# Crystals that contain tungsten: maximum zone-centre phonon frequency without LO shift, density and Fermi velocity

This table collects calculated maximum zone-centre phonon frequency without LO shift, density and Fermi velocity for 14 crystals that contain tungsten, obtained with PBEsol as implemented in the unnamed plane-wave code.

```
crystal          max. phonon at Γ, no LO shift (cm⁻¹)  density (g/cm³)  mean Fermi velocity (×10⁵ m/s)
TiAlCuW (F-43m)                                297.47            9.276                            2.21
TaWSiC (P3m1)                                  650.45           12.969                            3.31
WMoSiB (P3m1)                                  685.49           10.337                            3.63
TiTaW2 (Cmm2)                                  225.16           15.272                            3.70
V2W (I4/mmm)                                   282.16           11.465                            4.31
TiTaW2 (P4mm)                                  280.56           15.332                            4.41
VWCN (R3m)                                     751.17           11.277                            4.61
TiAlW (P-6m2)                                  302.59            9.216                            5.03
AlCuWMo (F-43m)                                296.67           10.677                            5.14
VW3 (Cmmm)                                     276.25           16.632                            6.23
NbWMo2 (F-43m)                                 248.27           12.255                            7.29
WMo (Cmme)                                     256.66           14.972                            7.40
NbWMo2 (P2/m)                                  261.88           12.248                            7.53
TaW2Mo (P4/mmm)                                234.57           16.729                            7.89
```

The maximum zone-centre phonon frequency without LO shift ranges from 225.16 cm⁻¹ for TiTaW2 (Cmm2) to 751.17 cm⁻¹ for VWCN. There is a tendency for the maximum zone-centre phonon frequency without LO shift to be lower where the density is higher.

Compared with NbWMo2 (F-43m), TiTaW2 (P4mm) has the higher density (15.332 g/cm³ against 12.255 g/cm³), but its maximum zone-centre phonon frequency without LO shift, 280.56 cm⁻¹, is higher than the 248.27 cm⁻¹ of NbWMo2 (F-43m). With almost equal density, 11.465 g/cm³ for V2W and 11.277 g/cm³ for VWCN, the two differ clearly in maximum zone-centre phonon frequency without LO shift: 282.16 cm⁻¹ against 751.17 cm⁻¹.